### Calculated formation energy, volume per atom and density for crystals of space group P4/mmm that contain oxygen

This table gives 11 crystals of space group P4/mmm that contain oxygen with their formation energy, volume per atom and density, calculated in VASP with PBEsol. The mean atomic mass column comes from the formula, not from the calculations.

```
crystal	formation energy (eV/atom)	mean atomic mass (u)	volume per atom (Å³)	density (g/cm³)
MgZn3O4	-1.74	36	9.7	6.1
CuScO2	-1.92	35	10.3	5.7
BaFe2PbO6	-1.63	55	11.5	8.0
La2CoSnO6	-2.36	55	12.3	7.4
SrSc2HfO6	-2.96	45	12.4	6.1
La2MgSnO6	-2.77	52	12.6	6.8
BaSrTa2O6	-2.99	68	13.3	8.5
La2HgGeO6	-1.98	65	13.6	7.9
HfSnPb2O6	-2.05	81	13.7	9.8
Lu2YAlO6	-2.47	56	13.9	6.7
Ba2TaBiO6	-2.47	76	15.8	8.0
```

Crystals with a higher mean atomic mass mostly have a larger volume per atom, with some exceptions. One exception: the mean atomic mass of BaFe2PbO6 is higher than that of SrSc2HfO6, 55 u against 45 u, yet its volume per atom, 11.5 Å³, is smaller than 12.4 Å³. Ba2TaBiO6 has the largest volume per atom at 15.8 Å³. MgZn3O4 has the smallest volume per atom at 9.7 Å³.